Results for crystals with the cubic perovskite structure: density and shear modulus

The following values are calculated, not measured: density and shear modulus for 13 crystals with the cubic perovskite structure, obtained with PBE in ABINIT.

| crystal | density (g/cm³) | shear modulus (GPa) |
|---|---|---|
| SrSnO3 | 6.113 | 86.6 |
| TlPbI3 | 5.145 | 5.4 |
| BaTiO3 | 5.918 | 107.2 |
| SnPbO3 | 8.877 | 79.1 |
| NaZnF3 | 3.638 | 29.5 |
| BaZrO3 | 6.059 | 92.6 |
| MgSnO3 | 4.840 | 69.4 |
| CsPbI3 | 4.544 | 6.5 |
| GeSnO3 | 5.941 | 71.7 |
| CsSrI3 | 3.688 | 6.1 |
| CsBaI3 | 3.503 | 4.4 |
| RbPbI3 | 4.284 | 6.2 |
| BaSnO3 | 6.947 | 88.6 |

As a rule, though not without exceptions, a higher density goes together with a higher shear modulus in this table. An exception is TlPbI3: its density (5.145 g/cm³) is higher than that of NaZnF3 (3.638 g/cm³), yet its shear modulus (5.4 GPa) is lower than that of NaZnF3 (29.5 GPa). The same departure from the tendency appears for SnPbO3 and BaTiO3. Although SnPbO3 has the higher density of the two (8.877 g/cm³ versus 5.918 g/cm³), its shear modulus is lower: 79.1 GPa against 107.2 GPa. A mean density of 6.385 g/cm³ is found for the 7 crystals that contain oxygen, compared with 4.134 g/cm³ for the remainder.